Volume per atom, formation energy and lattice parameter c computed for a set of crystals of space group P6_3/mcm that contain bismuth

Below are calculated volume per atom, formation energy and lattice parameter c for 16 crystals of space group P6_3/mcm that contain bismuth. The method throughout is PBE, and the code is VASP. We list the mean atomic mass for reference only, since it comes from the formula and not from the calculations.

| crystal | mean atomic mass (u) | volume per atom (Å³) | formation energy (eV/atom) | c (Å) |
|---|---|---|---|---|
| Ta5FeBi3 | 176.4 | 19.9 | 0.50 | 5.555 |
| Hf2Mn3CuBi3 | 134.7 | 20.0 | 0.23 | 5.894 |
| Hf5FeBi3 | 175.0 | 22.0 | -0.13 | 5.841 |
| Zr5Bi3P | 123.8 | 22.5 | -0.64 | 6.211 |
| Zr5Bi3As | 128.7 | 22.7 | -0.57 | 6.085 |
| Sc5MnBi3 | 100.7 | 22.9 | -0.40 | 6.038 |
| Zr5Bi3Sb | 133.9 | 23.6 | -0.43 | 6.060 |
| Dy3CoBi5 | 176.8 | 27.0 | -0.40 | 6.565 |
| Tb5CoBi3 | 164.5 | 27.3 | -0.62 | 6.501 |
| Tb5MnBi3 | 164.1 | 27.5 | -0.48 | 6.455 |
| Tb3MnBi5 | 175.2 | 27.9 | -0.46 | 6.494 |
| Sm3VBi5 | 171.9 | 28.5 | -0.53 | 6.528 |
| Nd3MnBi5 | 170.3 | 29.3 | -0.54 | 6.562 |
| Pr3MnBi5 | 169.2 | 29.8 | -0.55 | 6.580 |
| La3MnBi5 | 168.5 | 30.3 | -0.64 | 6.612 |
| La5Bi3 | 165.2 | 34.6 | -0.84 | 6.750 |

The largest lattice parameter c belongs to La5Bi3, with 6.750 Å, and the smallest lattice parameter c to Ta5FeBi3, with 5.555 Å. The volume per atom and the lattice parameter c mostly rise together here, with a few crystals out of step. An exception to watch for is Tb3MnBi5. Its volume per atom of 27.9 Å³ is above the 27.0 Å³ of Dy3CoBi5, and still its lattice parameter c (6.494 Å) is smaller than that of Dy3CoBi5 (6.565 Å). For Zr5Bi3P 6.211 Å, Zr5Bi3As 6.085 Å, Zr5Bi3Sb 6.060 Å, where one element steps down its group, the lattice parameter c drops steadily from one member to the next.